**Calculated band gaps for crystals of three elements**

Here are 8 crystals of three elements together with their band gaps. These values are calculated, not measured: the method is r2SCAN+D3(BJ), and the program is VASP 6.6.1. Note the difference in kind here: the mean atomic mass comes from the formula alone, not from the calculations.

| crystal | structure | mean atomic mass (u) | band gap (eV) |
|---|---|---|---|
| ZnAl2O4 | spinel | 26.19 | 4.84 |
| VWS4 | Cm | 60.50 | 0.00 |
| HfTiS4 | P3m1 | 59.10 | 0.64 |
| Al4AsN3 | P3m1 | 28.11 | 0.00 |
| ScB7N8 | Imm2 | 14.54 | 0.00 |
| Hg4Se3S | Cc | 133.92 | 1.39 |
| Ta4Se5S3 | Cm | 101.24 | 0.00 |
| SrBi2S6 | P-31m | 77.55 | 0.20 |

Comparing band gap with mean atomic mass, we find no clear relation between the two in this table.